The table below lists the density and volume per atom of 11 crystals of two elements, all calculated with r2SCAN+D4 in VASP.

| crystal | structure | density (g/cm³) | volume per atom (Å³) |
|---|---|---|---|
| LiF | wurtzite | 2.22 | 9.70 |
| GaP | zinc blende | 4.18 | 19.98 |
| InAs | zinc blende | 5.59 | 28.19 |
| SnSe2 | CdI2 type | 5.78 | 26.49 |
| ZrB2 | P6/mmm | 6.12 | 10.20 |
| PtS2 | CdI2 type | 7.59 | 18.91 |
| PtSe2 | CdI2 type | 9.21 | 21.22 |
| HgTe | Cmcm | 9.43 | 28.89 |
| PtTe | zinc blende | 10.14 | 26.41 |
| LiW | Fd-3m | 10.78 | 14.70 |
| TaN | P-62m | 14.25 | 11.36 |

The volume per atom does not follow the density in any obvious way here. We recall that density equals mean atomic mass over volume per atom. For a mass in u and a volume in Å³, a factor of 1.6605 turns this into a density in g/cm³. The volume per atom is largest for HgTe, at 28.89 Å³, and smallest for LiF, at 9.70 Å³.